The minimum direct gap, layer spacing and mean nearest-neighbour distance given here for 12 sheets that contain chlorine are results of LDA calculations carried out with CP2K.

```
crystal         form  minimum direct gap (eV)  layer spacing (Å)  mean nearest-neighbour distance (Å)
AlClO       3 layers                      6.1               7.61                                1.991
Ti2BrN2Cl   2 layers                      0.2               7.83                                2.146
CdBiClO2    2 layers                      3.0               5.83                                2.224
ZrNCl       2 layers                      2.1               8.96                                2.306
Mg2ZnCl6    2 layers                      5.0               5.57                                2.444
MgCl2       3 layers                      5.2               5.53                                2.500
ZnCdBr2Cl2  2 layers                      3.3               5.91                                2.521
MgCdCl4     2 layers                      4.0               5.62                                2.524
BiClO       2 layers                      2.9               7.24                                2.551
TiPbI3Cl3   2 layers                      1.1               5.92                                2.552
CdCl2       3 layers                      3.4               5.60                                2.619
Bi2PICl2    2 layers                      1.0              10.63                                2.726
```

The largest minimum direct gap in the table is found for AlClO (6.1 eV), the smallest for Ti2BrN2Cl (0.2 eV). The layer spacing mostly decreases as the minimum direct gap increases.

An exception is AlClO: its minimum direct gap is larger than that of CdBiClO2 (6.1 eV against 3.0 eV), yet its layer spacing is larger (7.61 Å against 5.83 Å). The mean minimum direct gap is 4.7 eV for the 3 crystals that contain magnesium and 2.6 eV for all others in the table.